LDA calculations in CP2K 2026.2 gave the density of states near the Fermi level and work function listed here for 10 films that contain silicon. The crystal structures had been relaxed with r2SCAN beforehand.

| crystal | crystal structure | film | DOS within 0.2 eV of the Fermi level (states/eV per atom) | work function (eV) |
|---|---|---|---|---|
| Si4C(11-20) | R3m | 5.2 Å | 0.2 | 4.8 |
| Ni2SiGe(001) | P2_1/m | 17.0 Å | 0.4 | 4.4 |
| CoNiSi4(100) | Pmmn | 7.5 Å | 0.4 | 5.2 |
| YCu2Si2(100) | I4/mmm | 7.9 Å | 0.5 | 4.4 |
| Si3C(11-20) | P3m1 | 5.1 Å | 0.5 | 5.3 |
| TiSiGe(110) | F222 | 4.2 Å | 0.6 | 4.0 |
| CoSi2(111) | fluorite | 9.2 Å | 0.7 | 5.3 |
| Mo2SiC(100) | Pmn2_1 | 8.9 Å | 0.8 | 4.8 |
| Ti2Ni2SiGe(010) | P2_1/m | 3.7 Å | 0.9 | 4.6 |
| Ni3Si(311) | Cu3Au type | 5.2 Å | 0.9 | 4.8 |

Of the crystals listed, 3 contain germanium. Their mean work function was 4.3 eV, that of the others 4.9 eV. The work function and the density of states near the Fermi level did not follow each other in any clear way here.